# Volume per atom, density and formation energy of crystals of four elements

For 10 crystals of four elements I calculated the volume per atom, density and formation energy with LDA, using CP2K, and collected the results below.

```
crystal             volume per atom (Å³)  density (g/cm³)  formation energy (eV/atom)
AlGa2Cu3O6 (C2/m)                 10.361            6.051                     -1.7982
Y2ScInN4 (P4mm)                   12.875            6.346                     -1.6379
Al2GaIn9N12 (P31m)                14.072            6.515                     -0.4395
Ti2As3P2Cl3 (Cm)                  19.755            4.109                     -0.6880
Ga3In2As4N (R3m)                  21.714            5.755                     -0.2021
Cd6Te2Se3S (C2/m)                 23.158            7.162                     -0.3857
Al2In2As3P (R3m)                  24.236            4.619                     -0.3395
Hg6TeSeS4 (P3m1)                  26.750            7.958                     -0.2137
SnPb4Te4Se (R3m)                  30.698            8.313                     -0.3696
AlGaBi2Sb4 (I-42m)                34.336            6.055                      0.1579
```

As a rule, though with exceptions, the formation energy is higher where the volume per atom is larger. This does not hold for SnPb4Te4Se and Ga3In2As4N, though: the volume per atom of SnPb4Te4Se is larger (30.698 Å³ compared with 21.714 Å³), yet its formation energy is lower than that of Ga3In2As4N (-0.3696 eV/atom compared with -0.2021 eV/atom).